For 12 films that contain oxygen, the minimum direct gap, electron affinity and ionisation energy were calculated with PBEsol in VASP. The results are listed in the table below.

| crystal | crystal structure | film | minimum direct gap (eV) | electron affinity (eV) | ionisation energy (eV) |
|---|---|---|---|---|---|
| Ca3CdO4(110) | P4/mmm | 4.8 Å | 2.17 | 2.243 | 4.130 |
| ZrTiO4(001) | P2_1 | 15.2 Å | 2.62 | 1.664 | 4.285 |
| LaYO3(010) | – | 8 Å, La at the surface | 3.20 | 1.330 | 4.287 |
| MgO(001) | – | 8 Å, Mg at the surface | 3.63 | 1.639 | 5.273 |
| AlAgO2(10-10) | P6_3/mmc | 12.5 Å | 1.94 | 4.109 | 5.279 |
| SiSnSO3(010) | – | 9 Å, S at the surface | 1.28 | 4.315 | 5.502 |
| Hf3Se2O4(100) | – | 8 Å, Se at the surface | 0.77 | 4.893 | 5.676 |
| ZrHfO4(001) | P2/c | 10.6 Å | 3.33 | 2.640 | 5.971 |
| LiHC2O2(010) | P-1 | 4.7 Å | 2.91 | 3.416 | 6.164 |
| Zn2CdO3(010) | Imm2 | 10.0 Å | 0.79 | 5.386 | 6.174 |
| TaNbO5(100) | Pmn2_1 | 7.7 Å | 2.91 | 4.079 | 6.523 |
| NaLiV2O6(001) | C2/c | 8.0 Å | 3.07 | 4.390 | 7.454 |

The ionisation energy is highest for NaLiV2O6(001) (7.454 eV) and lowest for Ca3CdO4(110) (4.130 eV). As a rule, a higher ionisation energy goes with a larger electron affinity, though not in every case. Compare TaNbO5(100) (ionisation energy 6.523 eV, electron affinity 4.079 eV) with Hf3Se2O4(100) (ionisation energy 5.676 eV, electron affinity 4.893 eV). The ionisation energy is higher for TaNbO5(100), but the electron affinity is smaller, contrary to the tendency. Another exception is ZrHfO4(001). Its ionisation energy of 5.971 eV is higher than the 5.279 eV of AlAgO2(10-10), yet its electron affinity, 2.640 eV, is smaller than that of AlAgO2(10-10) (4.109 eV). LiHC2O2(010) and Zn2CdO3(010) have nearly the same ionisation energy (6.164 eV and 6.174 eV) but clearly different electron affinities (3.416 eV and 5.386 eV).